## A table of ionisation energy and band gap for films that contain silicon

This table covers 6 films that contain silicon. The ionisation energy and band gap shown for each were computed with PBE+D3(BJ), and the runs were done in VASP. The structures used here come from an earlier relaxation with LDA.

\begin{tabular}{lrrrr}
\hline
crystal & crystal structure & film & ionisation energy (eV) & band gap (eV) \\
\hline
MgSiO3(001) & Pnma & 9.5 Å & 6.65 & 3.6 \\
Si2GeN4(010) & P2\_1/m & 7.4 Å & 5.75 & 1.1 \\
SiC(110) & zinc blende & 7.7 Å, H-capped & 5.12 & 2.0 \\
SiGe2C(11-20) & R3m & 3.5 Å & 4.84 & 0.7 \\
SiGeSn2(11-20) & R3m & 8.4 Å, H-capped & 4.48 & 0.8 \\
SiGe3(10-10) & P6\_3mc & 10.2 Å, H-capped & 4.39 & 0.8 \\
\hline
\end{tabular}

Crystals with a larger band gap mostly have a higher ionisation energy as well, though the trend is not strict. Compare SiGe3(10-10) and SiGe2C(11-20). The band gap is larger for SiGe3(10-10) (0.8 eV against 0.7 eV), but the ionisation energy of SiGe3(10-10) is lower (4.39 eV against 4.84 eV), contrary to the trend. The ionisation energy spans from 4.39 eV for SiGe3(10-10) to 6.65 eV for MgSiO3(001).